**Band gaps of crystals of three elements**

For 10 crystals of three elements we calculated the band gaps with HSEsol, using VASP 6.6.1, and the results are collected in the table below. The geometries used here come from earlier relaxations with PBEsol. The column of mean atomic masses is derived from the formulas, not from the calculations.

```json
[
  {"crystal": "Pb2TeS (Pm)", "mean atomic mass (u)": 143.5, "band gap (eV)": 0.725},
  {"crystal": "AlBAs2 (R3m)", "mean atomic mass (u)": 46.9, "band gap (eV)": 1.018},
  {"crystal": "IrSbSe (Pca2_1)", "mean atomic mass (u)": 131.0, "band gap (eV)": 1.589},
  {"crystal": "Ga3As2P (P3m1)", "mean atomic mass (u)": 65.0, "band gap (eV)": 1.685},
  {"crystal": "Tl2BrF (P4/mmm)", "mean atomic mass (u)": 126.9, "band gap (eV)": 1.928},
  {"crystal": "Al3As2P (P3m1)", "mean atomic mass (u)": 43.6, "band gap (eV)": 1.982},
  {"crystal": "AlAgO2 (R-3m)", "mean atomic mass (u)": 41.7, "band gap (eV)": 2.868},
  {"crystal": "Sr2TiO4 (I4/mmm)", "mean atomic mass (u)": 41.0, "band gap (eV)": 3.450},
  {"crystal": "ZrGeO4 (P-42_1m)", "mean atomic mass (u)": 38.0, "band gap (eV)": 4.244},
  {"crystal": "MgSnO3 (R-3)", "mean atomic mass (u)": 38.2, "band gap (eV)": 4.333}
]
```

The band gap is largest for MgSnO3 (4.333 eV) and smallest for Pb2TeS (0.725 eV). As a rule, though not in every case, the crystals with a higher mean atomic mass are those with a smaller band gap. Tl2BrF and AlBAs2 go against this tendency: with a mean atomic mass of 126.9 u, Tl2BrF exceeds AlBAs2 (46.9 u) in this respect, yet its band gap, 1.928 eV, is larger than that of AlBAs2, 1.018 eV. The mean band gap is 3.724 eV among the 4 crystals that contain oxygen and 1.488 eV among those that do not.